**The minimum direct gaps of crystals of space group R3m**

None of the values in this table are measured. The minimum direct gaps of these 10 crystals of space group R3m come from r2SCAN calculations carried out in GPAW. The crystal structures were relaxed beforehand with a different method, PBE. Do not confuse the mean atomic mass with the calculated values. It is taken from the formula.

| crystal | minimum direct gap (eV) | mean atomic mass (u) |
|---|---|---|
| ZrTiPb2O6 | 3.177 | 64.9 |
| VAlC2 | 1.627 | 25.5 |
| HfSiC2 | 1.575 | 57.6 |
| VInC2 | 1.343 | 47.4 |
| HfGe2N4 | 1.131 | 54.3 |
| LiCuBrF | 1.123 | 42.3 |
| AlInAs2 | 0.839 | 72.9 |
| VTlC2 | 0.810 | 69.8 |
| GeTe | 0.808 | 100.1 |
| InAlSb2 | 0.653 | 96.3 |

The minimum direct gap runs from 0.653 eV for InAlSb2 up to 3.177 eV for ZrTiPb2O6. As a rule, the crystals with a higher mean atomic mass have a smaller minimum direct gap, though the rule is not strict. The tendency does not hold everywhere. Take ZrTiPb2O6 and LiCuBrF: ZrTiPb2O6 has the higher mean atomic mass, 64.9 u against 42.3 u, but its minimum direct gap of 3.177 eV is larger than the 1.123 eV of LiCuBrF.